## Films that contain antimony: electron affinity, minimum direct gap and ionisation energy

For 7 films that contain antimony, the electron affinity, minimum direct gap and ionisation energy given below were obtained from PBE+D3 calculations carried out in VASP 6.6.1. The calculations were performed on structures relaxed beforehand with PBEsol.

| crystal | crystal structure | film | electron affinity (eV) | minimum direct gap (eV) | ionisation energy (eV) |
|---|---|---|---|---|---|
| AlGaInSb3(100) | Imm2 | 11.1 Å | 4.06 | 0.60 | 4.548 |
| GaInSbAs(11-20) | P3m1 | 8.6 Å | 3.84 | 1.00 | 4.837 |
| Ga5SbAs4(100) | Imm2 | 8.2 Å | 3.91 | 0.92 | 4.830 |
| AlGa2Sb3(010) | Imm2 | 13.0 Å | 4.04 | 1.06 | 4.586 |
| CaSb2O6(11-20) | P-31m | 10.5 Å | 5.32 | 1.85 | 7.175 |
| AlIn2Sb2As(11-20) | P3m1 | 8.9 Å | 3.89 | 0.95 | 4.789 |
| Be5Sn5Sb4P6(110) | – | 10 Å, Sb at the surface | 4.11 | 0.61 | 4.568 |

A larger minimum direct gap is, for most entries, accompanied by a higher ionisation energy. This does not apply to every pair. AlGa2Sb3(010) has a larger minimum direct gap than Ga5SbAs4(100) (1.06 eV and 0.92 eV) and nevertheless a lower ionisation energy (4.586 eV and 4.830 eV). No crystal in the table exceeds the minimum direct gap of CaSb2O6(11-20) (1.85 eV), and none falls below that of AlGaInSb3(100) (0.60 eV).